Below are the elastic constant C33 and formation energy of 8 crystals that contain tin. All values come from MACE-MPA-0 calculations run in MACE 0.3.16.

```
crystal     structure  C33 (GPa)  formation energy (eV/atom)
EuSnCl2O2        P4mm       72.7                       −1.94
ZnSnBi2O6          R3      106.6                       −1.52
CuSnO3            R32      232.9                       −1.22
HfSn3Se4S4       R-3m       64.1                       −0.62
Ni2CuSn          P3m1      263.0                       −0.11
InAg6Sn         P-6m2       93.2                       −0.04
NiSn2           P-3m1      111.3                       −0.04
Ge5Sn2Pb3       I-4m2       47.5                        0.17
```

No clear connection between elastic constant C33 and formation energy appears in these results. The 3 crystals that contain oxygen have a mean formation energy of −1.56 eV/atom, and the others one of −0.13 eV/atom. Among these crystals, Ge5Sn2Pb3 has the highest formation energy (0.17 eV/atom) and EuSnCl2O2 the lowest (−1.94 eV/atom).

Calculations of this kind do not show whether all of these crystals can be made, and some exist only on paper.